Using MACE at the MACE-MPA-0 level, we computed the distance to the site's neighbours and change in volume per atom of 10 point defects in crystals that contain oxygen. The table collects these results.

```
crystal    crystal structure                                            defect  mean distance to neighbours (Å)  change in volume (%)
HfSi3O8                 P2/m                                           6.25% N                           1.9245                  0.70
Sr2CuTeO6               I4/m                                           3.33% N                           1.9589                 -0.06
CuO                 P4_2/mmc                                           6.25% N                           1.9048                 -0.68
BaSrTi2O6                R3m                        Cl-doped, cell of 30 atoms                           2.4572                  4.06
TiSi2O6                   C2                        Ga-doped, cell of 36 atoms                           1.8324                 -2.97
W3MoO12                   P4                        Ta-doped, cell of 32 atoms                           1.9407                  1.45
NaTiO2                  R-3m                        Zr-doped, cell of 28 atoms                           2.1437                  2.14
ReO3                  P6_322  25% Nb, +1.5% biaxial strain in the (0001) plane                           2.0096                  1.53
CrGaO3                   R3c                                            25% Ge                           1.9748                  1.02
Y3ScO6                    R3                        Ba-doped, cell of 30 atoms                           2.7053                  2.93
```

The change in volume per atom ranges from -2.97 % for Ga-doped TiSi2O6 to 4.06 % for Cl-doped BaSrTi2O6. In most cases, the crystal with the larger change in volume per atom also has the larger distance to the site's neighbours. A counterexample is found in HfSi3O8 with 6.25% N and Sr2CuTeO6 with 3.33% N: 0.70 % against -0.06 % in change in volume per atom, so HfSi3O8 with 6.25% N has the larger change in volume per atom, but 1.9245 Å against 1.9589 Å in distance to the site's neighbours, so its distance to the site's neighbours is smaller.